I computed the volume per atom and density of 19 crystals that contain copper at the LDA level with the unnamed code, and the table below summarizes the values. The column with the mean atomic mass is determined by the formula of each crystal rather than by the calculations.

| crystal | structure | volume per atom (Å³) | mean atomic mass (u) | density (g/cm³) |
|---|---|---|---|---|
| CuPd | CsCl type | 12.58 | 85.0 | 11.2 |
| ZnCu | CsCl type | 11.81 | 64.5 | 9.1 |
| YInCu4 | F-43m | 14.54 | 76.3 | 8.7 |
| Cu2As | P4/nmm | 13.25 | 67.3 | 8.4 |
| In3Cu | R-3m | 20.31 | 102.0 | 8.3 |
| AlCu3 | Pmmn | 11.53 | 54.4 | 7.8 |
| AlCu3 | P6_3/mmc | 11.54 | 54.4 | 7.8 |
| CuAs | NiAs type | 15.03 | 69.2 | 7.7 |
| CuO | rock salt | 8.76 | 39.8 | 7.5 |
| SrCu2Sb2 | P4/nmm | 21.01 | 91.6 | 7.2 |
| CuO | P4_2/mmc | 10.28 | 39.8 | 6.4 |
| CuO | Cc | 10.28 | 39.8 | 6.4 |
| CuI | zinc blende | 25.18 | 95.2 | 6.3 |
| Ba2ScCuO4 | P4/mmm | 16.09 | 55.9 | 5.8 |
| AlCu | P-1 | 13.18 | 45.3 | 5.7 |
| AlCu | rock salt | 14.96 | 45.3 | 5.0 |
| Al3Cu2 | P-3m1 | 14.05 | 41.6 | 4.9 |
| CuS | zinc blende | 16.29 | 47.8 | 4.9 |
| Cu2ZnSnS4 | I-4 | 18.81 | 54.9 | 4.8 |

In general, the volume per atom is larger where the mean atomic mass is higher, though not in every case. This does not hold for CuPd and CuS. Although the mean atomic mass of CuPd is higher (85.0 u compared with 47.8 u), its volume per atom of 12.58 Å³ is smaller than the 16.29 Å³ of CuS. A similar departure occurs for ZnCu relative to AlCu (rock salt): the mean atomic mass is higher for ZnCu (64.5 u versus 45.3 u), but the volume per atom is smaller for ZnCu (11.81 Å³ versus 14.96 Å³). Of the crystals in the table, CuI has the largest volume per atom (25.18 Å³) and CuO (rock salt) the smallest (8.76 Å³).